We calculated the densities of states near the Fermi level of 11 crystals that contain aluminium with OFR2 in VASP and give the results in the table. These values rest on structures relaxed earlier with r2SCAN. The mean atomic mass is read off the formula, so it does not depend on the calculations.

| crystal | structure | DOS within 0.2 eV of the Fermi level (states/eV per atom) | mean atomic mass (u) |
|---|---|---|---|
| TiAl2 | Cmcm | 0.710 | 33.9 |
| AlCu7 | P-6m2 | 0.261 | 59.0 |
| Cr5AlSi4 | P4/mmm | 0.665 | 39.9 |
| Al6Cu3Ir | P3m1 | 0.175 | 54.5 |
| TiAlCu2 | Heusler | 0.412 | 50.5 |
| Al3Ru2 | I4/mmm | 0.265 | 56.6 |
| Al5Ni4 | I4/mmm | 0.390 | 41.1 |
| Hf2AlN | P6_3/mmc | 0.345 | 99.5 |
| Ti4AlInC2 | P-6m2 | 0.321 | 44.7 |
| TaAlCo2 | Heusler | 0.233 | 81.4 |
| AlFe5Si4 | P4/mmm | 0.289 | 41.9 |

Crystals with a higher mean atomic mass mostly have a lower density of states near the Fermi level, though not in every case. This does not hold for Hf2AlN against Al6Cu3Ir. With 99.5 u its mean atomic mass is higher than the 54.5 u of Al6Cu3Ir, but its density of states near the Fermi level is higher: 0.345 states/eV per atom compared with 0.175 states/eV per atom. Averaged over the 3 crystals that contain titanium, the density of states near the Fermi level is 0.481 states/eV per atom. Over the rest it is 0.328 states/eV per atom. No crystal here has a density of states near the Fermi level above that of TiAl2, which is 0.710 states/eV per atom, and none has one below that of Al6Cu3Ir, which is 0.175 states/eV per atom.